## Calculated c-axis phonon-limited resistivity at 300 K and lattice parameter a of crystals of space group P3m1 that contain rhodium

Each row gives the c-axis phonon-limited resistivity at 300 K and lattice parameter a of one of 9 crystals of space group P3m1 that contain rhodium, as calculated with PBEsol in the unnamed code.

| crystal | c-axis phonon-limited resistivity at 300 K (μΩ cm) | a (Å) |
|---|---|---|
| Al2RhIr | 39.2 | 2.81 |
| AgRh2Ru | 33.0 | 2.71 |
| AgRhRu2 | 27.3 | 2.70 |
| Al3CoRh | 22.6 | 4.07 |
| Ag2RhIr | 16.2 | 2.75 |
| Cu2AgRh | 14.0 | 2.67 |
| NiRhRu2 | 13.9 | 2.67 |
| CuRh | 13.4 | 2.63 |
| Cu2RhIr | 12.8 | 2.65 |

Lattice parameter a ranges from 2.63 Å for CuRh to 4.07 Å for Al3CoRh. Lattice parameter a and c-axis phonon-limited resistivity at 300 K tend to rise together in this table. Compare Al3CoRh with AgRh2Ru: lattice parameter a 4.07 Å against 2.71 Å, c-axis phonon-limited resistivity at 300 K 22.6 μΩ cm against 33.0 μΩ cm. The lattice parameter a of Al3CoRh is larger, yet its c-axis phonon-limited resistivity at 300 K is lower. AgRhRu2 and Cu2AgRh have nearly the same lattice parameter a (2.70 Å and 2.67 Å) but clearly different c-axis phonon-limited resistivity at 300 K (27.3 μΩ cm and 14.0 μΩ cm).